Here are the maximum zone-centre phonon frequency without LO shift, minimum optical phonon frequency and formation energy I calculated for 12 crystals of space group I4/mcm, using PET-OMat-S as implemented in UPET.

```
crystal  max. phonon at Γ, no LO shift (cm⁻¹)  min. optical phonon at Γ (cm⁻¹)  formation energy (eV/atom)
MgPbSe2                                277.12                            -44.1                     -0.7668
BePbS2                                 477.21                            -57.9                     -0.5706
ZnPbSe2                                209.26                            -43.8                     -0.4883
Mn2B                                   605.11                            201.6                     -0.4289
HgPbSe2                                172.12                            -48.9                     -0.2368
Th2In                                  168.20                             52.4                     -0.2005
Zr2Fe                                  216.72                             82.9                     -0.1444
RuSn2                                  215.61                             80.6                     -0.1315
CoSn2                                  214.34                             96.1                     -0.0673
Co2Ni                                  407.06                             54.4                      0.2346
Co2Cu                                  397.55                            -43.3                      0.4062
MgHg2N2                                623.86                           -173.9                      1.1749
```

- No crystal in the table has a maximum zone-centre phonon frequency without LO shift above that of MgHg2N2, which is 623.86 cm⁻¹, or below that of Th2In, which is 168.20 cm⁻¹.
- I looked for a link between the maximum zone-centre phonon frequency without LO shift and the formation energy, but within this table there is none that stands out.
- If you separate out the 3 crystals that contain selenium, their mean maximum zone-centre phonon frequency without LO shift is 219.50 cm⁻¹, against 369.52 cm⁻¹ for the remaining ones.

In the phonon table, any negative frequency should be read as an imaginary one. Where one appears, the structure is not stable in this form.